**Calculated elastic constant C44 and density for crystals of four elements**

The elastic constant C44 and density of 8 crystals of four elements, calculated at the PET-MAD-S 1.6 level with UPET, are listed in the table. Unlike the other quantities, the mean atomic mass is fixed by the chemical formula and requires no calculation.

```
crystal     structure  mean atomic mass (u)  C44 (GPa)  density (g/cm³)
MgBeHg2Te4       P3m1                 118.1       12.7             6.16
Cd2SnPb2S5        R3m                  91.8       29.3             6.47
B4Sb2AsP        P-42m                  49.1      127.3             5.37
K2Ge2SbP         P3m1                  62.7       18.0             3.64
MgHgTeSe          R3m                 107.9       13.8             5.76
NaAgICl        P4/mmm                  73.3        8.2             4.57
TiNb4C2N3         R3m                  48.6      150.8             7.41
MgZnCd4S6        P3m1                  61.0       15.6             4.23
```

Crystals with a higher elastic constant C44 tend to show a lower mean atomic mass. This tendency is not followed by Cd2SnPb2S5 and MgZnCd4S6. Although the elastic constant C44 of Cd2SnPb2S5 is higher (29.3 GPa against 15.6 GPa), its mean atomic mass of 91.8 u is higher than the 61.0 u of MgZnCd4S6. The highest elastic constant C44 is found for TiNb4C2N3 (150.8 GPa), the lowest for NaAgICl (8.2 GPa). For the 3 crystals that contain magnesium, the elastic constant C44 averages 14.0 GPa, against 66.7 GPa for all other entries.